The table lists the elastic constant C33, elastic constant C44 and mean nearest-neighbour distance of 6 crystals that contain phosphorus. All values were calculated with PBE+D3(BJ) in VASP.

| crystal | structure | C33 (GPa) | C44 (GPa) | mean nearest-neighbour distance (Å) |
|---|---|---|---|---|
| HfPI | P3m1 | 48.10 | 15 | 2.68 |
| Cd2PI | R3m | 38.70 | 1 | 2.60 |
| Zn2PI | P3m1 | 46.50 | 4 | 2.41 |
| Zn2PBr | P3m1 | 47.16 | 6 | 2.37 |
| Zn2PCl | P3m1 | 45.72 | 8 | 2.34 |
| AlP | R-3m | 182.61 | 35 | 2.30 |

The highest elastic constant C44 in the table belongs to AlP, at 35 GPa. The lowest belongs to Cd2PI, at 1 GPa. As a rule, a higher elastic constant C33 goes with a higher elastic constant C44 in this table.

The tendency does not hold for Zn2PI and Zn2PCl. The elastic constant C33 of Zn2PI is 46.50 GPa, that of Zn2PCl is 45.72 GPa. The elastic constant C44 of Zn2PI is 4 GPa, that of Zn2PCl is 8 GPa, so it is lower for Zn2PI. Averaged over the 3 crystals that contain zinc, the elastic constant C44 is 6 GPa. Averaged over the others, it is 17 GPa.